SIESTA calculations at the LDA level gave the mean nearest-neighbour distance, formation energy and Young's modulus of the 8 crystals of four elements listed here.

| crystal | mean nearest-neighbour distance (Å) | formation energy (eV/atom) | Young's modulus (GPa) |
|---|---|---|---|
| MgCd2HgTe4 (I-4) | 2.7769 | -0.3742 | 35.01 |
| ZnCd2Hg2Te5 (Imm2) | 2.7437 | -0.2015 | 40.58 |
| MgCd2AsP (P3m1) | 2.6685 | -0.2222 | 68.71 |
| Ca2MgSbN (P4/mmm) | 2.4574 | -1.2874 | 144.39 |
| YSc2InN4 (P4/mmm) | 2.2580 | -1.8393 | 323.38 |
| ZrMoCN (R3m) | 2.1920 | -1.0854 | 443.61 |
| Li6BrClO2 (P4/mmm) | 2.0759 | -2.0981 | 108.01 |
| Ba2NaBrO6 (Fm-3m) | 2.0645 | -1.8998 | 161.96 |

Where the mean nearest-neighbour distance is larger, the formation energy is mostly higher as well. MgCd2HgTe4 runs against this: its mean nearest-neighbour distance is larger than that of ZnCd2Hg2Te5 (2.7769 Å against 2.7437 Å), but its formation energy is lower (-0.3742 eV/atom against -0.2015 eV/atom). Mean formation energy: -0.2660 eV/atom for the 3 crystals that contain cadmium, -1.6420 eV/atom for the rest.